Using FLEUR MaX-R8.1 with PBEsol, we computed the maximum atomic spin moments of 6 crystals of space group P6/mmm that contain tin, and the table reports the results. The mean atomic mass is given for reference and follows from the formula, not from the calculations.

```
crystal,mean atomic mass (u),max. spin moment of an atom (μB)
CoRuSn2,99.4,0.618
YMn6Sn6,87.0,2.247
HfMn6Sn6,93.9,2.265
ZrMn6Sn6,87.2,2.274
MgMn6Sn6,82.0,2.304
FeCoSn2,88.0,1.789
```

As a rule, though not without exceptions, the crystals with the larger maximum atomic spin moments show the lower mean atomic masses. An example that departs from the trend is HfMn6Sn6. Its maximum atomic spin moment of 2.265 μB lies above the 2.247 μB of YMn6Sn6, yet its mean atomic mass is higher: 93.9 u against 87.0 u. The largest maximum atomic spin moment in the table belongs to MgMn6Sn6 (2.304 μB), and the smallest to CoRuSn2 (0.618 μB).